For 16 crystals of three elements, the Debye temperature and mean nearest-neighbour distance given here were computed at the PET-OMat-S level using UPET.

```
crystal            elastic Debye temperature (K)  mean nearest-neighbour distance (Å)
CaAl2C2 (P-3m1)                              821                                2.193
Y3TiN4 (Cmmm)                                648                                2.305
ZrCo2Si2 (I4/mmm)                            541                                2.374
Co3RuSi8 (Cmmm)                              467                                2.339
Al5As2P3 (R3m)                               461                                2.402
MnNi6Sn (Fm-3m)                              420                                2.579
ScTaRu2 (Heusler)                            404                                2.756
Fe5Cu4Pt (P4/mmm)                            390                                2.570
TaAsP (C2/m)                                 370                                2.568
AlIn2P3 (I-4m2)                              345                                2.485
Ni6SbSe2 (I4mm)                              302                                2.423
TiNiGe2 (Pmn2_1)                             294                                2.472
NbV2Al (Ama2)                                262                                2.512
LiCdSb (P6_3mc)                              187                                2.893
Sn2TeSe (R-3m)                               186                                3.097
ZnPd4Pb (P-6m2)                              179                                2.660
```

The mean nearest-neighbour distances range from 2.193 Å for CaAl2C2 to 3.097 Å for Sn2TeSe. The Debye temperatures and mean nearest-neighbour distances broadly run against each other: where the Debye temperature is higher, the mean nearest-neighbour distance is mostly smaller. MnNi6Sn and Ni6SbSe2 run counter to this tendency. MnNi6Sn has the higher Debye temperature of the two, 420 K against 302 K, but a larger mean nearest-neighbour distance, 2.579 Å against 2.423 Å. Likewise, ScTaRu2 has a higher Debye temperature than TiNiGe2 (404 K and 294 K, respectively), but a larger mean nearest-neighbour distance (2.756 Å and 2.472 Å).